For 9 point defects in crystals that contain fluorine, the maximum atomic spin moment and gap between filled and empty levels given here come from HSE06@PBE calculations run in GPAW. The geometries were relaxed with PBE prior to these calculations.

```
crystal    crystal structure                                     defect  max. spin moment of an atom (μB)  gap between filled and empty levels (eV)
CdPtF6                   R-3                 Ga-doped, cell of 32 atoms                              0.72                                      2.43
MgSbF5                P2_1/c                 Ag-doped, cell of 28 atoms                              0.53                                      1.51
CaMgF4                  Cmmm                 Sb-doped, cell of 24 atoms                              0.34                                      2.06
MgF2                    Imma                 Bi-doped, cell of 24 atoms                              0.32                                      1.92
InBF4                   Pnma                  O-doped, cell of 24 atoms                              0.28                                      1.56
RhF3                    R-3c                                    4.17% O                              0.27                                      1.91
KBe2BO3F2                R32                 Si-doped, cell of 36 atoms                              0.26                                      3.02
RbAlF4                P4/mbm                 Cd-doped, cell of 24 atoms                              0.17                                      1.01
KH3F4                   R-3c  F vacancy (next to 3 H), cell of 31 atoms                              0.06                                      1.92
```

The gap between filled and empty levels ranges from 1.01 eV for Cd-doped RbAlF4 to 3.02 eV for Si-doped KBe2BO3F2. Knowing the maximum atomic spin moment of a crystal here says little about its gap between filled and empty levels.